## Computed lattice parameter a, band gap and formation energy for crystals of space group I-4m2 that contain selenium

The table that follows gathers 7 crystals of space group I-4m2 that contain selenium together with their lattice parameter a, band gap and formation energy. The values are not measured but calculated, with revPBE+D3(BJ) as implemented in CP2K 2026.2.

| crystal | a (Å) | band gap (eV) | formation energy (eV/atom) |
|---|---|---|---|
| Mg5TeSe4 | 4.2663 | 2.0 | -1.070 |
| Zn5TeSe4 | 4.0587 | 1.2 | -0.577 |
| Cd2PbSe2S | 4.3879 | 1.1 | -0.465 |
| Cd2HgSe2S | 4.2778 | 0.2 | -0.460 |
| Cd5TeSe4 | 4.3882 | 0.6 | -0.457 |
| Zn2HgTe2Se | 4.3002 | 0.3 | -0.370 |
| Hg5TeSe4 | 4.4316 | 0.0 | -0.096 |

The largest lattice parameter a in the table belongs to Hg5TeSe4 and the smallest to Zn5TeSe4. Looking down the table, I see that the crystals with a higher formation energy mostly show a larger lattice parameter a too. A counterexample: Zn5TeSe4 (formation energy -0.577 eV/atom, lattice parameter a 4.0587 Å) and Mg5TeSe4 (formation energy -1.070 eV/atom, lattice parameter a 4.2663 Å). The formation energy of Zn5TeSe4 is higher, yet its lattice parameter a is smaller. Along Zn5TeSe4 4.0587 Å, Cd5TeSe4 4.3882 Å, Hg5TeSe4 4.4316 Å, with one element replaced by the next one down its group each time, the lattice parameter a increases without interruption.

Whether all of these crystals can be synthesised is not something these calculations reveal, and some of them exist only on paper.